Results for crystals of space group P3m1: band gaps

The table lists the band gaps of 8 crystals of space group P3m1, calculated with PBE0 in VASP. The geometry of each crystal was taken from a previous relaxation with PBE. The mean atomic mass is not a result of the calculations. It follows directly from the chemical formula.

\begin{tabular}{lrr}
\hline
crystal & mean atomic mass (u) & band gap (eV) \\
\hline
YScO3 & 36 & 6.0 \\
Al3As2P & 44 & 2.8 \\
AlIn2P3 & 58 & 2.5 \\
Cd2SeS & 84 & 2.3 \\
MgZn3Te2S2 & 67 & 2.1 \\
AlIn2N3 & 50 & 1.8 \\
AlIn2As3 & 80 & 1.4 \\
AlIn2Sb3 & 104 & 1.2 \\
\hline
\end{tabular}

Crystals with a higher mean atomic mass tend to have a smaller band gap, though not without exception. An exception can be seen in Cd2SeS and AlIn2N3. With a mean atomic mass of 84 u against 50 u, Cd2SeS has the higher mean atomic mass, and still its band gap is larger: 2.3 eV against 1.8 eV for AlIn2N3. Consider AlIn2N3 1.8 eV, AlIn2P3 2.5 eV, AlIn2As3 1.4 eV, AlIn2Sb3 1.2 eV. Moving one element down its group changes the band gap, but not always in the same direction.